This table collects vdW-DF-cx results for the electron affinity and minimum direct gap of 8 films that contain magnesium. I performed the calculations with SIESTA 5.4.2. The geometries come from an earlier relaxation with PBEsol, not from the method used for the properties.

```
crystal           crystal structure    film  electron affinity (eV)  minimum direct gap (eV)
MgZnSe2(10-10)               P6_3mc   7.1 Å                   4.203                     1.79
MgTaNbO6(100)               P-42_1m   9.5 Å                   5.040                     2.76
MgZn2CdS4(11-20)                R3m   9.8 Å                   3.392                     2.53
Mg3P2(11-20)                  P-3m1  12.4 Å                   3.108                     1.05
MgZn3O4(010)                     Cm   8.1 Å                   4.008                     1.88
MgZnO2(010)                    C2/m   7.5 Å                   3.489                     1.01
Mg2Be4P3N(010)                   Cm   3.5 Å                   2.877                     2.53
MgS2(11-20)                    R-3m   3.9 Å                   3.784                     2.01
```

I find the largest electron affinity for MgTaNbO6(100) and the smallest for Mg2Be4P3N(010), at 5.040 eV and 2.877 eV respectively. I find no clear relation between the minimum direct gap and the electron affinity in this set.